## Computed maximum atomic spin moment and mean nearest-neighbour distance of selected crystals that contain cobalt

This table holds calculated maximum atomic spin moment and mean nearest-neighbour distance for 8 crystals that contain cobalt. The calculations used TPSS as implemented in VASP 6.6.1. Mean atomic mass: from the formula, not computed.

```
crystal,mean atomic mass (u),max. spin moment of an atom (μB),mean nearest-neighbour distance (Å)
TaCoNiIr (Pmmm),122.70,0.668,2.620
CoCu2SnTe4 (C2),101.89,2.015,2.598
MnFeCoPt (P4mm),91.20,3.517,2.509
TiCoNiIr (Pmmm),89.43,1.031,2.600
CoCu2SnSe4 (C2),77.58,2.162,2.433
CoCu (Cmmm),61.24,1.653,2.423
Co2Cu (P4/mmm),60.47,1.788,2.348
BeCo (CsCl type),33.97,0.348,2.230
```

No trend links the maximum atomic spin moment to the mean atomic mass among the listed crystals. MnFeCoPt has the largest maximum atomic spin moment in the table (3.517 μB), and BeCo has the smallest maximum atomic spin moment (0.348 μB).